Take 11 crystals that contain antimony. Their formation energy, volume per atom and effective electron mass were worked out with PBEsol in VASP, and that is what the table shows. The mean atomic mass column is different from the others, since it comes straight from the formula rather than from any calculation.

```
crystal         structure  formation energy (eV/atom)  mean atomic mass (u)  volume per atom (Å³)  electron mass (mₑ)
Ca2ScSbO6          P4/mmm                      -2.627                  34.3                12.733                 0.4
KSbF6               Fm-3m                      -2.590                  34.4                23.152                 1.1
MgVSbO6                Cm                      -2.084                  32.6                11.669                 2.7
LaSb3O9            C222_1                      -1.579                  49.9                17.561                 0.5
GaPb2SbO6          P4/mmm                      -1.457                  70.2                12.529                 0.2
Sb2SeSI2           Pmn2_1                      -0.416                 101.4                32.772                 0.4
KSb                P2_1/c                      -0.416                  80.4                37.495                 0.4
K2Na3CuSb2            R3m                      -0.345                  56.8                29.227                 0.2
Al5Sb2As2P            R3m                      -0.278                  55.9                24.843                 0.3
Al3In3Sb2As2P2         Cm                      -0.229                  73.4                26.227                 0.1
Sb3AsS3               R3m                      -0.066                  76.6                27.695                 1.6
```

The mean atomic mass and the formation energy go the same way on the whole, in that the higher the one, the higher the other, as a rule rather than without fail. An exception is Sb2SeSI2: its mean atomic mass is higher than that of Al3In3Sb2As2P2 (101.4 u against 73.4 u), yet its formation energy is lower (-0.416 eV/atom against -0.229 eV/atom). Of all the crystals here, the formation energy is highest for Sb3AsS3 (-0.066 eV/atom) and lowest for Ca2ScSbO6 (-2.627 eV/atom).